Here are 6 films that contain niobium. The band gap, ionisation energy, electron affinity and surface energy in each row come from r2SCAN+rVV10 calculations run in the unnamed code.

```
crystal        crystal structure    film  band gap (eV)  ionisation energy (eV)  electron affinity (eV)  surface energy (J/m²)
NbNiO4(001)                 P2/c   9.9 Å          0.574                   7.574                     7.0                  1.423
Nb2O5(010)                  Pmmn  12.9 Å          1.724                   6.085                     4.4                  0.950
NbVO5(010)                    Cm   5.5 Å          2.074                   6.860                     4.8                  0.724
Ba2YNbO6(110)              Fm-3m   9.0 Å          2.624                   5.524                     2.9                  1.625
NbAlO4(010)                 Pbcn   5.6 Å          4.345                   7.777                     3.4                  1.064
LiNbO3(0001)                 R-3   4.7 Å          4.550                   6.915                     2.4                  0.471
```

The band gap ranges from 0.574 eV for NbNiO4(001) up to 4.550 eV for LiNbO3(0001). Crystals with a larger band gap mostly have a smaller electron affinity. Nb2O5(010) and NbVO5(010) are one counterexample. The band gap of NbVO5(010) (2.074 eV) is larger than that of Nb2O5(010) (1.724 eV), but the electron affinity of NbVO5(010) (4.8 eV) is larger than that of Nb2O5(010) (4.4 eV).